For 9 crystals that contain nickel, this entry gives mean nearest-neighbour distance and density as obtained from PBE calculations in the unnamed code.

```
crystal            mean nearest-neighbour distance (Å)  density (g/cm³)
CoNiAuSn (Pmmm)                                  2.691           12.165
Ni3Pt5Si7Ge (Pm)                                 2.381           10.214
V2CoNiGe2 (P-4m2)                                2.378            7.095
Ti3Ni4 (R-3)                                     2.451            6.801
Ga4Ni (I4/mmm)                                   2.458            6.427
CoNiPdPtSi8 (R3m)                                2.367            6.067
CoNi3Si4 (Pm)                                    2.280            5.957
YNiC2 (Amm2)                                     1.830            5.817
CoNiPdRuSi8 (R3m)                                2.370            5.299
```

A larger mean nearest-neighbour distance goes, on the whole, with a higher density. Compared with Ni3Pt5Si7Ge, Ga4Ni has a larger mean nearest-neighbour distance, 2.458 Å against 2.381 Å. Even so, its density of 6.427 g/cm³ is lower than that of Ni3Pt5Si7Ge, 10.214 g/cm³. As with all calculations of this kind, the results do not show whether each crystal can be made, and some exist only on paper.